We ran SCAN calculations in GPAW for 8 films that contain phosphorus, and the table shows the resulting ionisation energy and band gap. The geometries going into these calculations come from a prior relaxation with PBEsol.

```
crystal,crystal structure,film,ionisation energy (eV),band gap (eV)
Al2GaAsP2(11-20),P3m1,7.8 Å,5.73,1.475
SrInP(001),–,"9 Å, In at the surface",4.93,0.313
AlGa2As2P(11-20),P3m1,7.9 Å,5.46,1.332
Ga2AsP(11-20),R3m,5.9 Å,5.40,0.461
Ga2SbP(110),–,"8 Å, Sb at the surface",4.15,0.230
Al3As2P(010),Cc,17.9 Å,5.70,1.244
Al2GaAs2P(11-20),P3m1,5.9 Å,5.60,0.523
AlP(110),zinc blende,7.7 Å,6.08,1.727
```

At the upper end of the band gap range is AlP(110), with 1.727 eV. At the lower end is Ga2SbP(110), with 0.230 eV. There is a general trend in the table for the band gap to be larger where the ionisation energy is higher. One exception is Al3As2P(010). Its ionisation energy is higher than that of AlGa2As2P(11-20) (5.70 eV against 5.46 eV), yet its band gap is smaller (1.244 eV against 1.332 eV).